The volume per atom and density given below were computed for 11 crystals of three elements at the PBEsol level, with VASP used for all runs.

```json
[
  {"crystal": "Y2Hf3O9", "structure": "P1", "volume per atom (Å³)": 12.02, "density (g/cm³)": 8.459},
  {"crystal": "LaIrSi3", "structure": "I4mm", "volume per atom (Å³)": 17.79, "density (g/cm³)": 7.755},
  {"crystal": "ZnSnN2", "structure": "P-4m2", "volume per atom (Å³)": 13.38, "density (g/cm³)": 6.581},
  {"crystal": "AlFe3B", "structure": "Pm-3m", "volume per atom (Å³)": 10.77, "density (g/cm³)": 6.332},
  {"crystal": "SrCoO3", "structure": "cubic perovskite", "volume per atom (Å³)": 10.76, "density (g/cm³)": 6.005},
  {"crystal": "YAlNi", "structure": "P-62m", "volume per atom (Å³)": 17.60, "density (g/cm³)": 5.491},
  {"crystal": "InSbH6", "structure": "Amm2", "volume per atom (Å³)": 10.76, "density (g/cm³)": 4.680},
  {"crystal": "BaMg2N2", "structure": "I4/mcm", "volume per atom (Å³)": 17.75, "density (g/cm³)": 4.003},
  {"crystal": "RbH3O2", "structure": "P-3m1", "volume per atom (Å³)": 10.26, "density (g/cm³)": 3.250},
  {"crystal": "K2GaCl6", "structure": "P1", "volume per atom (Å³)": 25.12, "density (g/cm³)": 2.649},
  {"crystal": "Mg2BeS3", "structure": "R-3m", "volume per atom (Å³)": 18.21, "density (g/cm³)": 2.337}
]
```

When density is compared with volume per atom, no clear pattern is found for these crystals. Dividing the mean atomic mass in u by the volume per atom in Å³ and multiplying by 1.6605 gives the density in g/cm³. The largest volume per atom in the table is found for K2GaCl6 (25.12 Å³), and the smallest volume per atom for RbH3O2 (10.26 Å³). When only the 3 crystals that contain oxygen are considered, the mean volume per atom is 11.01 Å³. The rest average 16.42 Å³.